# Notes on point defects in crystals that contain rhenium: defect formation energy, density of states near the Fermi level and maximum shift of a host atom

The table lists 12 point defects in crystals that contain rhenium with their defect formation energy, density of states near the Fermi level and maximum shift of a host atom. All values were calculated with PBEsol in VASP 6.6.1.

| crystal | crystal structure | defect | defect formation energy (eV) | DOS within 0.4 eV of the Fermi level (states/eV per atom) | max. shift of a host atom (Å) |
|---|---|---|---|---|---|
| Ti5Re24 | I-43m | Re-on-Ti antisite (next to 12 Re and 4 Ti), cell of 29 atoms | 0.5 | 0.87 | 0.07 |
| LuAlNiRe | F-43m | Ni-on-Lu antisite, cell of 32 atoms | -0.4 | 0.82 | 0.28 |
| IrRe3 | I4/mmm | Ir-on-Re antisite (site 1 of 2), cell of 32 atoms | 0.2 | 0.78 | 0.02 |
| Ru3Re | P6_3/mmc | Re-on-Ru antisite, cell of 24 atoms | -0.1 | 0.70 | 0.01 |
| ScTaZnRe | F-43m | Zn vacancy, cell of 31 atoms | 1.6 | 0.66 | 0.13 |
| Re3As2S3 | P-62m | S-on-Re antisite, cell of 24 atoms | 0.6 | 0.57 | 0.14 |
| Re7B3 | P6_3mc | Re interstitial, cell of 41 atoms | 8.0 | 0.51 | 2.25 |
| NbReSi | P-62m | Re vacancy, cell of 26 atoms | 0.9 | 0.49 | 0.37 |
| ReO3 | ReO3 type | Re vacancy, cell of 31 atoms | 12.1 | 0.42 | 0.10 |
| AlRe2B2 | Cmmm | C interstitial, cell of 26 atoms | 3.1 | 0.35 | 0.27 |
| Re2C | P6_3/mmc | C interstitial, cell of 25 atoms | 3.3 | 0.31 | 0.09 |
| ReWO6 | P4/mmm | H interstitial, cell of 33 atoms | 1.4 | 0.19 | 0.15 |

On the whole, the defect formation energy is lower where the density of states near the Fermi level is higher. This is a tendency, not a law. Not every pair follows this. The Re interstitial in Re7B3 has a density of states near the Fermi level of 0.51 states/eV per atom, and the H interstitial in ReWO6 one of 0.19 states/eV per atom. The defect formation energy of the Re interstitial in Re7B3 is higher, however, at 8.0 eV compared with 1.4 eV. The density of states near the Fermi level spans a range from 0.19 states/eV per atom for the H interstitial in ReWO6 to 0.87 states/eV per atom for the Re-on-Ti antisite in Ti5Re24.

Each defect is neutral. Its energy is stated for atoms exchanged with the pure elements.